# Calculated formation energy and elastic constant C12 across crystals that contain cadmium

Here we have 13 crystals that contain cadmium. Their formation energy and elastic constant C12 were computed with PET-OMat-S, using UPET.

```
crystal	formation energy (eV/atom)	C12 (GPa)
CdPb2Cl6 (P-31m)	-1.28	28.42
MgCd2AsP (P3m1)	-0.20	52.21
Cd4Hg2Se3S3 (P3m1)	-0.47	39.49
Li2Cd2AsN (R3m)	-0.15	89.25
ScAlCdCu (F-43m)	-0.20	70.03
Cd3Mo (Cu3Au type)	0.34	93.83
Mg4CdS5 (P3m1)	-1.27	45.33
Al4CdAs4S (R3m)	-0.53	39.56
Cd4HgTe5 (I-4)	-0.40	24.94
CdSn2Te2Se (P3m1)	-0.34	29.09
MnAl9CdMo (P-6m2)	-0.04	72.36
Mg2Zn5CdS8 (R3m)	-0.93	45.31
Mn2CdSb (P-6m2)	0.30	46.38
```

- Of all entries, Cd3Mo has the highest elastic constant C12, at 93.83 GPa, and Cd4HgTe5 the lowest, at 24.94 GPa.
- There is a clear tendency in the table for a higher elastic constant C12 to come with a higher formation energy.
- Look at Mg4CdS5 and Cd4HgTe5 to see that the rule is not strict: Mg4CdS5 has a higher elastic constant C12 (45.33 GPa against 24.94 GPa), but a lower formation energy (-1.27 eV/atom against -0.40 eV/atom).
- Likewise, when we compare Mg2Zn5CdS8 with CdSn2Te2Se, we see a higher elastic constant C12 for Mg2Zn5CdS8 (45.31 GPa vs. 29.09 GPa) together with a lower formation energy (-0.93 eV/atom vs. -0.34 eV/atom).